**Calculated Fermi velocity, density of states near the Fermi level and density for crystals that contain silicon**

Below you'll find Fermi velocity, density of states near the Fermi level and density for 7 crystals that contain silicon. These are calculated values (LDA, run in VASP).

```
crystal,structure,mean Fermi velocity (×10⁵ m/s),DOS within 0.2 eV of the Fermi level (states/eV per atom),density (g/cm³)
SiC,Pmma,7.48,0.22,3.19
ZrTiSi,R3m,2.39,0.45,4.99
BaSi2,P6/mmm,5.54,0.54,4.49
Ti2SiPb,P-6m2,2.79,0.58,7.33
TaCoNiSi,P4mm,2.48,0.67,11.25
HfVSi2,Pmmm,3.90,0.71,8.20
Ti2SiSn,P-6m2,3.90,0.82,6.01
```

Broadly, the crystals with a higher density are the ones with a higher density of states near the Fermi level, though there are exceptions. TaCoNiSi doesn't fit that tendency. Its density is higher than that of Ti2SiSn (11.25 g/cm³ against 6.01 g/cm³), yet its density of states near the Fermi level is lower (0.67 states/eV per atom against 0.82 states/eV per atom). At the top end for density is TaCoNiSi with 11.25 g/cm³. At the bottom is SiC with 3.19 g/cm³.